# Substitution energy, change in volume per atom and maximum gap near the Fermi level of point defects in crystals that contain boron

The calculations cover 6 point defects in crystals that contain boron. They were run with PBE in GPAW. The table collects the resulting substitution energy, change in volume per atom and maximum gap near the Fermi level.

\begin{tabular}{lrrrrr}
\hline
crystal & crystal structure & defect & substitution energy (eV) & change in volume (\%) & max. gap near the Fermi level (eV) \\
\hline
Al2BAs3 & P3m1 & Se-doped, cell of 24 atoms & 0.364 & -0.214 & 0.5 \\
BP & I-4m2 & As-doped, +1.6\% biaxial strain in the (001) plane, cell of 32 atoms & 0.823 & 0.507 & 1.0 \\
BAs & wurtzite & Se-doped, −2\% biaxial strain in the (0001) plane, cell of 36 atoms & 1.982 & -0.184 & 1.0 \\
Na3BP2 & P2\_1/c & Ge-doped, cell of 24 atoms & 2.105 & 1.589 & 1.4 \\
LiBC & P6\_3/mmc & Ag-doped, cell of 54 atoms & 2.932 & 2.158 & 0.8 \\
BN & wurtzite & Zn-doped, cell of 48 atoms & 6.909 & 3.446 & 5.1 \\
\hline
\end{tabular}

The largest change in volume per atom in the table is that of Zn-doped BN. The smallest is that of Se-doped Al2BAs3. A higher substitution energy usually means a larger change in volume per atom in this table. The link is a tendency, not an exact one. One exception is Se-doped BAs against As-doped BP. Se-doped BAs has the higher substitution energy (1.982 eV against 0.823 eV). Yet its change in volume per atom is smaller: -0.184 % against 0.507 %.